On the minimum direct gap and lattice parameter a of crystals of space group Cmmm that contain oxygen

Calculations with VASP 6.6.1 at the rSCAN level furnish the minimum direct gap and lattice parameter a of the 8 crystals of space group Cmmm that contain oxygen collected in the following table.

| crystal | minimum direct gap (eV) | a (Å) |
|---|---|---|
| KLiTa2O6 | 2.845 | 7.8626 |
| LiTa2AgO6 | 1.939 | 7.7208 |
| HfSnO4 | 3.036 | 6.7550 |
| ScTaO4 | 3.064 | 6.6641 |
| VInO4 | 0.900 | 6.5790 |
| VGaO4 | 0.669 | 6.2751 |
| VAlO4 | 0.447 | 6.1518 |
| Si3GeO8 | 4.746 | 5.9659 |

As far as these crystals are concerned, the lattice parameter a and the minimum direct gap seem to vary independently. A steady rise in lattice parameter a is seen in the series VAlO4 6.1518 Å, VGaO4 6.2751 Å, VInO4 6.5790 Å, where only one element changes, moving down its group.